**Degree of spin polarisation near the Fermi level, density and volume per atom for a set of crystals of space group P4/mmm that contain oxygen**

The table below lists the degree of spin polarisation near the Fermi level, density and volume per atom of 9 crystals of space group P4/mmm that contain oxygen, calculated with rev-vdW-DF2 in VASP 6.6.1.

| crystal | degree of spin polarisation (%) | density (g/cm³) | volume per atom (Å³) |
|---|---|---|---|
| CrCdO2 | 79.6 | 6.72 | 12.135 |
| CdCoO2 | 73.9 | 7.41 | 11.398 |
| CdFeO2 | 65.0 | 7.08 | 11.748 |
| La2AlCoO6 | 58.9 | 7.00 | 10.905 |
| FePbCO2 | 35.2 | 8.68 | 11.745 |
| CuSn3O4 | 17.8 | 6.39 | 15.719 |
| CaFeCO2 | 8.1 | 4.23 | 10.982 |
| BaFeCO2 | 6.5 | 6.18 | 12.736 |
| SrFeCO2 | 4.2 | 5.32 | 11.695 |

Of all entries, SrFeCO2 has the lowest degree of spin polarisation near the Fermi level at 4.2 %, and CrCdO2 the highest at 79.6 %. Taken as a whole, the table shows a tendency for the density to be higher in crystals whose degree of spin polarisation near the Fermi level is higher. CrCdO2 goes against this trend. Its degree of spin polarisation near the Fermi level is higher than that of FePbCO2, 79.6 % against 35.2 %. Yet its density is lower, 6.72 g/cm³ against 8.68 g/cm³. Moving one element down its group gives the series CaFeCO2 8.1 %, SrFeCO2 4.2 %, BaFeCO2 6.5 %, and along it the degree of spin polarisation near the Fermi level changes direction. Averaged over the 3 crystals that contain cadmium, the degree of spin polarisation near the Fermi level is 72.8 %, compared with 21.8 % for the rest.